**Results for crystals of space group Amm2 that contain oxygen, density, electronic permittivity and band gap**

Here are calculated values for 6 crystals of space group Amm2 that contain oxygen, covering density, electronic permittivity and band gap, obtained with PBEsol using the unnamed code.

\begin{tabular}{lrrr}
\hline
crystal & density (g/cm³) & electronic relative permittivity & band gap (eV) \\
\hline
KLaHf2O6 & 7.62 & 4.60 & 3.51 \\
BaCaHf2O6 & 7.46 & 4.54 & 3.71 \\
Zr2HfTiO8 & 6.92 & 6.07 & 2.80 \\
BaCaSn2O6 & 6.24 & 4.55 & 1.16 \\
BaCaZr2O6 & 5.29 & 4.68 & 3.37 \\
BaCaTi2O6 & 5.08 & 5.95 & 2.15 \\
\hline
\end{tabular}

Crystals with a higher density tend to have a larger band gap as well, though the trend is not strict. This does not hold for KLaHf2O6 and BaCaHf2O6: the density of KLaHf2O6 is higher (7.62 g/cm³ compared with 7.46 g/cm³), but its band gap is smaller, 3.51 eV against 3.71 eV.

Going down the group in the series BaCaTi2O6 5.08 g/cm³, BaCaZr2O6 5.29 g/cm³, BaCaHf2O6 7.46 g/cm³, the density rises at every step. Looking at the density, the extremes are KLaHf2O6 at 7.62 g/cm³ and BaCaTi2O6 at 5.08 g/cm³. For the 3 crystals that contain hafnium, the mean density is 7.33 g/cm³. The rest of the table averages 5.54 g/cm³.